The values in this table are calculated minimum direct gaps for 10 crystals that contain oxygen, obtained with HSE06 as implemented in the unnamed code. The crystal structures were relaxed beforehand with r2SCAN+rVV10. The column of mean atomic mass is derived from the formula alone and involves no calculation.

| crystal | minimum direct gap (eV) | mean atomic mass (u) |
|---|---|---|
| CO2 (Cmce) | 9.0 | 15 |
| CO2 (Pa-3) | 8.7 | 15 |
| CO2 (Pbcn) | 8.5 | 15 |
| MoO3 (P2_1/m) | 4.2 | 36 |
| PdN2O6 (P2_1/c) | 3.5 | 26 |
| NiO2 (CdI2 type) | 2.7 | 30 |
| NiPtO4 (P-3m1) | 1.6 | 53 |
| W3Te5O (Cm) | 1.4 | 134 |
| AgPbBrO (P4/nmm) | 1.2 | 103 |
| PtIClO8 (R3) | 1.2 | 44 |

Crystals with a higher mean atomic mass mostly have a smaller minimum direct gap. W3Te5O and PtIClO8 go against this tendency. The mean atomic mass of W3Te5O is higher (134 u against 44 u), yet its minimum direct gap is larger: 1.4 eV against 1.2 eV. The mean minimum direct gap is 8.7 eV for the 3 crystals that contain carbon and 2.3 eV for the others.